Calculated band gaps on the k-point mesh are given for 12 crystals of space group C2/m that contain fluorine. The calculations used PBE+U and were run in VASP 6.6.1. Zero stands for any gap under 0.1 eV. The column of mean atomic mass is included for reference and is determined by composition alone.

\begin{tabular}{lrr}
\hline
crystal & mean atomic mass (u) & gap on the k-point mesh (eV) \\
\hline
Hf2FeAgF11 & 49 & 3.4 \\
K2Mn2O3F2 & 30 & 0.0 \\
Li2CrO2F & 19 & 3.5 \\
Tl2CoAgF6 & 69 & 0.0 \\
NaTi2VF11 & 25 & 0.6 \\
Sr2Ni3F10 & 36 & 5.5 \\
Na5NiF8 & 23 & 1.9 \\
Cr4Sn2O9F2 & 37 & 0.0 \\
LiHf2FeF11 & 42 & 4.3 \\
Rb2CrCo3F12 & 35 & 0.3 \\
Zr2FeAgF11 & 37 & 3.4 \\
Ti2FeAgF11 & 31 & 1.5 \\
\hline
\end{tabular}

Splitting the table by whether the crystals contain iron gives mean band gaps on the k-point mesh of 3.1 eV for those 4 crystals and 1.5 eV for the others. Sorting the crystals by mean atomic mass gives no systematic ordering of the band gap on the k-point mesh.